Below you find the formation energy and mean nearest-neighbour distance for 6 crystals of four elements. The numbers are calculated values. We used PET-OMAD-S in UPET.

\begin{tabular}{lrrr}
\hline
crystal & structure & formation energy (eV/atom) & mean nearest-neighbour distance (Å) \\
\hline
Y2InPdSi4 & P4/mmm & -0.4662 & 2.8821 \\
Ge4SnPb4C & R3m & 0.5567 & 2.5775 \\
HfTiTa2Si8 & Pm & -0.5352 & 2.5150 \\
Al6GaBN8 & Cm & -1.2499 & 1.8108 \\
ZrTa2MoC2 & P3m1 & -0.5326 & 2.1732 \\
ZnCd4HgTe6 & Pm & -0.3350 & 2.7528 \\
\hline
\end{tabular}

Compare the formation energy with the mean nearest-neighbour distance. On the whole, a higher formation energy comes with a larger mean nearest-neighbour distance. Take Ge4SnPb4C and Y2InPdSi4. The formation energy of Ge4SnPb4C is higher, 0.5567 eV/atom against -0.4662 eV/atom. But its mean nearest-neighbour distance is smaller, 2.5775 Å against 2.8821 Å. The largest mean nearest-neighbour distance belongs to Y2InPdSi4 (2.8821 Å). The smallest mean nearest-neighbour distance belongs to Al6GaBN8 (1.8108 Å).